## Table of density of states near the Fermi level, formation energy and density for crystals of four elements

The table lists the density of states near the Fermi level, formation energy and density of 8 crystals of four elements, calculated with PBEsol in VASP.

| crystal | structure | DOS within 0.2 eV of the Fermi level (states/eV per atom) | formation energy (eV/atom) | density (g/cm³) |
|---|---|---|---|---|
| AlFeBi2O6 | P4/mmm | 0.307 | −1.646 | 9.2 |
| Ba2ZrHfP4 | P4mm | 0.064 | −1.109 | 5.0 |
| HfNbW2N4 | P3m1 | 0.463 | −0.850 | 13.8 |
| LiYZnP2 | Pmmm | 0.222 | −0.766 | 4.6 |
| TaW2MoP4 | Cm | 0.432 | −0.679 | 11.0 |
| Al2GaPN2 | P3m1 | 0.104 | −0.632 | 3.7 |
| Ta2NbW2C5 | R-3m | 0.324 | −0.320 | 13.7 |
| BeCdTeSe | R3m | 0.287 | −0.181 | 6.7 |

Sorting by formation energy gives no clear order in density of states near the Fermi level. The formation energy ranges from −1.646 eV/atom for AlFeBi2O6 to −0.181 eV/atom for BeCdTeSe.